**Crystals that contain indium: density and mean nearest-neighbour distance**

Below are the density and mean nearest-neighbour distance of 11 crystals that contain indium. The values are results of r2SCAN+rVV10 calculations carried out with VASP 6.6.1. The mean atomic mass given in the table is obtained from the formula, not from the calculations.

```
crystal,structure,mean atomic mass (u),density (g/cm³),mean nearest-neighbour distance (Å)
Al3In3PN5,P3m1,44,5.080,1.9999
LiInO2,I4_1/amd,38,5.919,2.1699
Ga2InSbAs2,Imm2,88,5.544,2.5136
GaInS2,P6_3mc,62,4.330,2.4297
GaInSb2,P-4m2,107,5.629,2.7066
InAgO2,R-3m,64,7.219,2.1005
In2O,Pn-3m,82,6.489,2.1692
AlIn3N4,P3m1,53,6.246,2.0482
AlIn3Sb4,P3m1,107,5.347,2.7634
InBr,Cmcm,97,5.170,2.9847
GaInAs2,R3m,84,5.473,2.4954
```

The mean nearest-neighbour distance is largest for InBr (2.9847 Å) and smallest for Al3In3PN5 (1.9999 Å). The mean atomic mass and the mean nearest-neighbour distance tend to increase together: crystals with a higher mean atomic mass mostly have a larger mean nearest-neighbour distance. This does not hold for InAgO2 and LiInO2: InAgO2 has the higher mean atomic mass of the two, 64 u compared with 38 u, while its mean nearest-neighbour distance of 2.1005 Å is smaller than the 2.1699 Å of LiInO2. In2O and GaInS2 also deviate from the trend: In2O has the higher mean atomic mass (82 u against 62 u), but its mean nearest-neighbour distance is smaller (2.1692 Å against 2.4297 Å).